## Calculated values for crystals of the Cu3Au type: lattice parameter a, Fermi velocity and bulk modulus

Collected below are the lattice parameter a, Fermi velocity and bulk modulus of 15 crystals of the Cu3Au type, obtained from r2SCAN calculations carried out with VASP. As for the mean atomic mass, it follows from the formula alone and is not a product of the calculations.

```
crystal	a (Å)	mean atomic mass (u)	mean Fermi velocity (×10⁵ m/s)	bulk modulus (GPa)
ZrPd3	4.002	103	2.559	188
Pd3Pt	3.918	129	2.757	209
NbCo3	3.613	67	2.994	257
Cs3Sr	7.319	122	3.427	3
AlFe3	3.640	49	3.645	171
InPd3	4.006	109	3.696	162
Co3Ni	3.498	59	3.734	214
AlPt3	3.891	153	3.988	249
ScIr3	3.927	155	4.047	265
NiAu3	3.985	162	4.825	168
NiAg3	3.960	96	5.002	124
VRh3	3.779	90	5.100	280
NiCu3	3.547	62	5.154	179
YTl3	4.735	176	6.997	54
Au3Pt	4.078	196	7.104	178
```

No crystal in the table exceeds VRh3 in bulk modulus (280 GPa), and none falls below Cs3Sr (3 GPa). Where the bulk modulus is higher, the lattice parameter a is usually smaller.

Counter to this trend, the bulk modulus of ScIr3 (265 GPa) is higher than that of NiCu3 (179 GPa), and yet the lattice parameter a of ScIr3 (3.927 Å) is larger than that of NiCu3 (3.547 Å). Another departure concerns VRh3, whose bulk modulus of 280 GPa is higher than the 214 GPa of Co3Ni. Even so, the lattice parameter a of VRh3 (3.779 Å) is larger than that of Co3Ni (3.498 Å). In the series NiCu3 179 GPa, NiAg3 124 GPa, NiAu3 168 GPa, one element is replaced at each step by the next member down its group, but the bulk modulus does not change in one direction throughout.